## Debye temperature, Young's modulus and formation energy of crystals that contain aluminium

I calculated the Debye temperature, Young's modulus and formation energy of 15 crystals that contain aluminium with SevenNet-l3i5. The program used was SevenNet 0.13.0. The results are collected in the table.

| crystal | structure | elastic Debye temperature (K) | Young's modulus (GPa) | formation energy (eV/atom) |
|---|---|---|---|---|
| ZnAlAu | half-Heusler | 126.85 | 24.4 | -0.299 |
| AlGaIn4Bi4P2 | C222 | 155.56 | 36.5 | -0.013 |
| AlGa3In2As6 | P3m1 | 264.58 | 70.2 | -0.315 |
| Al4In4SbAs3P4 | Cm | 302.05 | 77.3 | -0.342 |
| Al4SbP3 | Amm2 | 396.40 | 86.4 | -0.471 |
| YScAl4 | Pmma | 410.80 | 98.8 | -0.525 |
| Al8AsP7 | P3m1 | 479.45 | 102.7 | -0.620 |
| Al3Co | Cu3Au type | 458.97 | 123.0 | -0.265 |
| AlInCu2O4 | P-3m1 | 422.52 | 129.5 | -1.518 |
| Al4CoNiPt2 | Pm | 323.02 | 136.1 | -0.813 |
| HfNbAlC | P-6m2 | 379.70 | 173.6 | -0.626 |
| AlGaSnO5 | P2/m | 534.50 | 181.3 | -2.113 |
| AlInO3 | cubic perovskite | 572.34 | 224.0 | -1.849 |
| Sc2AlIn3N6 | P2/m | 548.17 | 232.4 | -0.636 |
| ScAlO3 | R32 | 760.65 | 247.4 | -3.187 |

Most crystals with a higher formation energy show a lower Young's modulus. This does not have to hold for every pair. Comparing Al3Co and Al4In4SbAs3P4 shows an exception. The formation energy is higher for Al3Co (-0.265 eV/atom) than for Al4In4SbAs3P4 (-0.342 eV/atom). The Young's modulus, however, is higher for Al3Co (123.0 GPa) than for Al4In4SbAs3P4 (77.3 GPa). I split the table into two groups. The 4 crystals that contain oxygen have a mean Young's modulus of 195.6 GPa. For the rest, the mean is 105.6 GPa.